### Net spin moments per atom of crystals that contain cobalt

Here we look at 9 crystals that contain cobalt. Their net spin moments per atom were calculated with WC in Quantum ESPRESSO and are given in the table. All structures used here had first been relaxed with PBEsol. The column with the mean atomic mass needs no calculation, since the formula fixes it.

| crystal | structure | net moment per atom (μB) | mean atomic mass (u) |
|---|---|---|---|
| Fe3Co4Ni | P-6m2 | 1.78 | 58 |
| FeCo5 | Cm | 1.73 | 58 |
| Co3Ag | Cu3Au type | 1.32 | 71 |
| FeCo2Pd3 | Cm | 1.27 | 82 |
| FeCo2B | Pnma | 1.15 | 46 |
| FeCoPtMo | P4/nmm | 0.94 | 101 |
| CoAg | P4/mmm | 0.89 | 83 |
| MnCo2NiPd12 | I4/mmm | 0.75 | 94 |
| CoAg3 | Cu3Au type | 0.37 | 96 |

As a rule of thumb for this table, the mean atomic mass is lower in crystals whose net spin moment per atom is larger. Co3Ag and FeCo2B go against this. Although Co3Ag has the larger net spin moment per atom of the two, 1.32 μB against 1.15 μB, its mean atomic mass is higher, 71 u against 46 u.

Taking only the 5 crystals that contain iron, we get a mean net spin moment per atom of 1.37 μB. The other crystals give 0.83 μB. The largest net spin moment per atom belongs to Fe3Co4Ni (1.78 μB). The smallest net spin moment per atom belongs to CoAg3 (0.37 μB).